**Band gap, electronic permittivity and birefringence for a set of crystals that contain silicon**

We calculated the band gap, electronic permittivity and birefringence of 10 crystals that contain silicon with LDA. The calculations used VASP. The table gives the results. We used structures relaxed with r2SCAN. The mean atomic mass comes from the chemical formula, not from the calculations.

\begin{tabular}{lrrrrr}
\hline
crystal & structure & mean atomic mass (u) & band gap (eV) & electronic relative permittivity & birefringence, extraordinary less ordinary index \\
\hline
Hf2SiGeO8 & I-4m2 & 48.8 & 4.8 & 4.12 & 0.0796 \\
Zr2SiGeO8 & I-4m2 & 34.3 & 4.6 & 4.32 & 0.0708 \\
SiC & wurtzite & 20.0 & 2.1 & 7.05 & 0.0669 \\
HfSiO4 & I4\_1/amd & 45.1 & 5.3 & 3.97 & 0.0545 \\
ZrSiO4 & I4\_1/amd & 30.6 & 4.6 & 4.17 & 0.0512 \\
Si3N4 & P6\_3/m & 20.0 & 4.2 & 4.26 & 0.0196 \\
SiO2 & I-42d & 20.0 & 5.7 & 2.24 & 0.0037 \\
SiC2N4 & Pn-3m & 15.4 & 4.2 & 2.61 & 0.0000 \\
Sr2HfSiO6 & Fm-3m & 47.8 & 4.2 & 4.27 & 0.0000 \\
HfZn2SiO6 & R3 & 43.3 & 3.4 & 4.50 & -0.0329 \\
\hline
\end{tabular}

For electronic permittivity, SiC stands at the top with 7.05. SiO2 stands at the bottom with 2.24. Crystals with a higher electronic permittivity tend to have a smaller band gap. An exception is Zr2SiGeO8. Its electronic permittivity of 4.32 is higher than the 2.61 of SiC2N4. Its band gap of 4.6 eV is larger than the 4.2 eV of SiC2N4. With LDA, calculated band gaps usually fall below measured values.